We calculated the band gap and effective electron mass of 10 crystals of three elements with vdW-DF-C09, using SIESTA 5.4.2. The table collects the results. All structures were first relaxed with PBE+D3(BJ). The calculations here then started from them.

| crystal | band gap (eV) | electron mass (mₑ) |
|---|---|---|
| Ga2TeSe (P-6m2) | 0.35 | 0.084 |
| Ga8TeSe7 (P3m1) | 0.52 | 0.092 |
| InSb3S6 (R3m) | 0.42 | 0.225 |
| Sn4Se5S3 (P3m1) | 0.60 | 0.304 |
| Mg4AsI5 (I4/mmm) | 0.99 | 0.319 |
| Ca4AsI5 (I4/mmm) | 2.02 | 0.406 |
| W4Se7S (P3m1) | 0.74 | 0.490 |
| Mo2TeSe3 (P3m1) | 0.59 | 0.543 |
| WMoS4 (R3m) | 0.79 | 0.594 |
| AlB3N4 (Pmm2) | 2.44 | 0.811 |

Crystals with a larger effective electron mass mostly have a larger band gap too. Compare Mo2TeSe3 and Mg4AsI5. The effective electron mass of Mo2TeSe3 is larger, 0.543 mₑ against 0.319 mₑ, but its band gap is smaller: 0.59 eV against 0.99 eV. The same thing happens with WMoS4 and Ca4AsI5. The effective electron mass of WMoS4 is larger (0.594 mₑ against 0.406 mₑ), but its band gap, 0.79 eV, is smaller than that of Ca4AsI5, which is 2.02 eV. The band gap ranges from 0.35 eV for Ga2TeSe up to 2.44 eV for AlB3N4. Of the crystals here, 5 contain selenium. The band gap averages 0.56 eV among them and 1.33 eV among the rest.